# Single layers: calculated band gap, mean nearest-neighbour distance and energy above the bulk

The table below lists the band gap, mean nearest-neighbour distance and energy above the bulk of 12 single layers, as calculated with LDA in Quantum ESPRESSO 7.5.

| crystal | band gap (eV) | mean nearest-neighbour distance (Å) | energy above the bulk (J/m²) |
|---|---|---|---|
| In2Te3 | 0.00 | 2.89 | 0.410 |
| BN | 4.61 | 1.44 | 0.161 |
| PtS2 | 1.76 | 2.36 | 0.349 |
| Sb2Te3 | 0.67 | 2.99 | 0.358 |
| BP | 0.82 | 1.84 | 0.182 |
| BAs | 0.72 | 1.93 | 0.167 |
| Al2TeSe | 1.44 | 2.53 | 0.148 |
| MoTe2 | 1.21 | 2.70 | 0.250 |
| NbS2 | 0.00 | 2.45 | 0.259 |
| TiNbSe | 0.00 | 2.62 | 0.377 |
| NbSe2 | 0.00 | 2.57 | 0.364 |
| B2TeC | 0.00 | 1.78 | 0.361 |

As a broad tendency, the crystals with a larger band gap are the ones with a lower energy above the bulk, though not in every case. The tendency does not hold for PtS2 and BAs. Here the crystal with the larger band gap is PtS2 (1.76 eV against 0.72 eV), but the energy above the bulk of PtS2 (0.349 J/m²) is higher than that of BAs (0.167 J/m²). The tendency is broken by Sb2Te3 and NbS2 as well, since Sb2Te3 has the larger band gap (0.67 eV against 0.00 eV) while its energy above the bulk, 0.358 J/m², is higher than the 0.259 J/m² of NbS2.